**Reading a table of band gap and density for crystals of space group Pc**

Here we look at 10 crystals of space group Pc. For each one, the band gap and density were computed with r2SCAN, using VASP, and the results are collected in the table.

```
crystal     band gap (eV)  density (g/cm³)
Zn2SiGeN4             3.2              5.5
Li2MgSnS4             3.1              2.7
Zn2SiGeP4             1.3              3.8
RbKSnI6               1.1              4.2
Zn2SiGeAs4            0.9              5.0
SnPbTeSe              0.6              6.8
Zn2SiGeSb4            0.3              5.3
InAgTeSe              0.2              5.7
PdPtSiGe              0.0             10.7
Cu3AsSe4              0.0              5.7
```

Sort the rows by density and the band gap mostly drops as you go, so a higher density usually means a smaller band gap. Zn2SiGeN4 and RbKSnI6 run against this tendency. Zn2SiGeN4 has the higher density of the two (5.5 g/cm³ and 4.2 g/cm³), while its band gap is larger (3.2 eV and 1.1 eV). For density, the table runs from 2.7 g/cm³ for Li2MgSnS4 up to 10.7 g/cm³ for PdPtSiGe.